Table below has 8 crystals of space group Cm. Columns: density, Young's modulus and Debye temperature. All values calculated with Stillinger-Weber in LAMMPS.

```
crystal      density (g/cm³)  Young's modulus (GPa)  elastic Debye temperature (K)
Hg7Te5Se2                8.1                     41                            145
CdHg4Te4S                7.6                     43                            154
Hg4TeSeS2                8.0                     51                            170
Zn5Cd5Te8S2              5.6                     60                            218
Zn4Hg4Se3S5              6.4                     69                            233
Cd4TeSeS2                5.4                     78                            263
Cd2SeS                   5.3                     89                            289
Zn4TeSeS2                4.8                     92                            318
```

Ranking by Debye temperature matches ranking by Young's modulus for every crystal. Mean Debye temperature for the 4 crystals that contain mercury: 176 K. For the rest: 272 K. Debye temperature along one group of the periodic table: Zn4TeSeS2 318 K, Cd4TeSeS2 263 K, Hg4TeSeS2 170 K. Steady fall. For Debye temperature, Zn4TeSeS2 is at the top with 318 K and Hg7Te5Se2 at the bottom with 145 K.

A calculation like this does not prove a crystal can be made. Some entries here are paper crystals only.